### Computed mean nearest-neighbour distance and density for crystals that contain niobium

We calculated the mean nearest-neighbour distance and density of 18 crystals that contain niobium. The method was SevenNet-0. The calculations ran in SevenNet. The mean atomic mass was not calculated. It is taken from the formula.

```
crystal        structure  mean atomic mass (u)  mean nearest-neighbour distance (Å)  density (g/cm³)
HfNbIr6            Fm-3m                 178.1                                 2.79            19.29
TaNbW2           Heusler                 160.4                                 2.81            15.59
TaNbC2              C2/m                  74.5                                 2.23            10.90
Ta3Nb2CrN6            P3                  72.1                                 2.09            10.51
TaNb3N4               C2                  64.5                                 2.23             9.68
NbMo3               P2/m                  95.2                                 2.73             9.58
Nb2Co3Mo            R-3m                  76.4                                 2.59             9.16
Sc2NbPb4BiO12       Pmm2                  70.6                                 2.11             7.89
Ta2NbSi6            C222                  69.3                                 2.58             7.82
NbInPb2O6           Amm2                  71.8                                 2.06             7.80
Zr2NbMn8Al          P3m1                  61.8                                 2.51             7.55
NbAlFe2          Heusler                  57.9                                 2.57             7.40
ZrNbP               Pnma                  71.7                                 2.63             6.90
Nb4Pd3P8           P-4m2                  62.6                                 2.53             6.68
LiNbBi2O6             Pm                  61.4                                 2.04             5.99
Y2NbSbO8              C2                  43.4                                 2.00             5.65
NbAlO4           P-42_1m                  30.6                                 1.90             4.58
Li2Nb2N3F3            C2                  29.9                                 1.92             4.13
```

As a rule, a larger mean nearest-neighbour distance goes with a higher mean atomic mass in this table. An exception is NbAlFe2. Its mean nearest-neighbour distance of 2.57 Å is larger than the 2.06 Å of NbInPb2O6. Its mean atomic mass of 57.9 u is lower than the 71.8 u of NbInPb2O6. Nb4Pd3P8 and Ta3Nb2CrN6 are another exception. Nb4Pd3P8 has the larger mean nearest-neighbour distance, with 2.53 Å against 2.09 Å. Yet its mean atomic mass of 62.6 u is lower than that of Ta3Nb2CrN6, which is 72.1 u.